Computed volume per atom and density for crystals of two elements

We calculated the volume per atom and density of 7 crystals of two elements with r2SCAN+D3(BJ)+SOC, running the calculations in the unnamed code. The table gathers the results. Unlike the other values, the mean atomic mass is simply worked out from the formula of each crystal.

\begin{tabular}{lrrrr}
\hline
crystal & structure & volume per atom (Å³) & density (g/cm³) & mean atomic mass (u) \\
\hline
AgBr & CsCl type & 22.067 & 7.06 & 94 \\
HgTe & zinc blende & 34.479 & 7.90 & 164 \\
PdTe2 & CdI2 type & 24.455 & 8.19 & 121 \\
NbN & NiAs type & 10.538 & 8.42 & 53 \\
Ta2C & R-3m & 13.753 & 15.05 & 125 \\
TaN & NiAs type & 10.486 & 15.44 & 97 \\
W2C & Pnnm & 12.306 & 17.08 & 127 \\
\hline
\end{tabular}

As a rough rule, crystals with a higher density tend to have a smaller volume per atom. The trend breaks for HgTe and AgBr: HgTe has a higher density (7.90 g/cm³, against 7.06 g/cm³ for AgBr), but the volume per atom of HgTe is larger, at 34.479 Å³ against 22.067 Å³. The atoms of HgTe are heavier on average than those of AgBr, at 164 u against 94 u. That is why HgTe is denser, even though it has the larger volume per atom. The largest volume per atom belongs to HgTe (34.479 Å³), the smallest to TaN (10.486 Å³).